Crystals of space group Pnma that contain oxygen and their calculated minimum direct gaps

For 14 crystals of space group Pnma that contain oxygen, the table reports minimum direct gaps as obtained from calculations with LDA. These calculations were carried out in GPAW. The crystal structures were relaxed beforehand with r2SCAN. The mean atomic mass requires no calculation beyond the formula of each crystal.

```
crystal  minimum direct gap (eV)  mean atomic mass (u)
CaCo2O4                      0.3                  31.7
MgGeO2                       1.2                  32.2
KTaO3                        1.7                  53.6
CdTiO3                       2.1                  41.7
LiTaO3                       2.6                  47.2
PbZrO3                       2.6                  69.3
Y2O3                         2.6                  45.2
AlGaO3                       2.8                  28.9
InPO4                        3.0                  35.0
GaPO4                        3.8                  27.4
Li3VO4                       3.8                  17.0
Li3NbO4                      5.1                  22.2
Al2SiO5                      5.3                  20.3
Li3PO4                       5.9                  14.5
```

Crystals with a higher mean atomic mass tend to have a smaller minimum direct gap. One exception concerns LiTaO3 and CaCo2O4. Of the two, LiTaO3 has the higher mean atomic mass, at 47.2 u compared with 31.7 u. Its minimum direct gap of 2.6 eV is nevertheless larger than the 0.3 eV found for CaCo2O4. The minimum direct gap ranges from 0.3 eV for CaCo2O4 to 5.9 eV for Li3PO4. The mean minimum direct gap is 4.3 eV over the 4 crystals that contain lithium. Over all other crystals it is 2.5 eV.